The table lists elastic constant C33, transverse speed of sound and elastic constant C13 for 9 crystals that contain tellurium, calculated with PBE+D3(BJ) in VASP 6.6.1.

```
crystal    structure  C33 (GPa)  transverse speed of sound (km/s)  C13 (GPa)
PdTe2      CdI2 type         90                              1.95       53.5
PtTeSe          P3m1         76                              2.02       48.8
TiTe2      CdI2 type         63                              2.04       23.2
As2Te2Se         R3m         61                              2.20       35.8
Sc2Te3          R-3m         55                              2.02       16.6
Y2Te2S          R-3m         53                              2.04       14.0
AsPTe2Se         R3m         52                              2.26       26.2
BiPTe2S          R3m         49                              1.93       27.5
HgPb2TeS2       P3m1         28                              0.98        7.2
```

No clear relation between elastic constant C33 and transverse speed of sound is seen in this table. The mean transverse speed of sound is 1.65 km/s among the 3 crystals that contain sulfur and 2.08 km/s among the rest.